### Results for crystals of space group Pmma that contain platinum: density, volume per atom, lattice parameter c and lattice parameter b

Below are 7 crystals of space group Pmma that contain platinum. Their density, volume per atom, lattice parameter c and lattice parameter b come from calculations with LDA, run in VASP.

```
crystal	density (g/cm³)	volume per atom (Å³)	c (Å)	b (Å)
PtW	21.21	14.83	4.91	2.7166
PtMo	16.44	14.70	4.89	2.7076
ZrPtGe2	10.69	16.76	4.81	3.7101
TiPt	13.61	14.82	4.79	2.7210
ZrPtSi2	8.96	15.88	4.76	3.6364
PtSi	13.08	14.17	4.24	2.8275
TiPtSi2	9.01	13.78	4.23	3.7563
```

The density and the lattice parameter b tend to move in opposite directions. A crystal with a higher density usually has a smaller lattice parameter b. PtW and PtMo go against this tendency. PtW has the higher density of the two (21.21 g/cm³ and 16.44 g/cm³), but its lattice parameter b of 2.7166 Å is larger than that of PtMo, which is 2.7076 Å.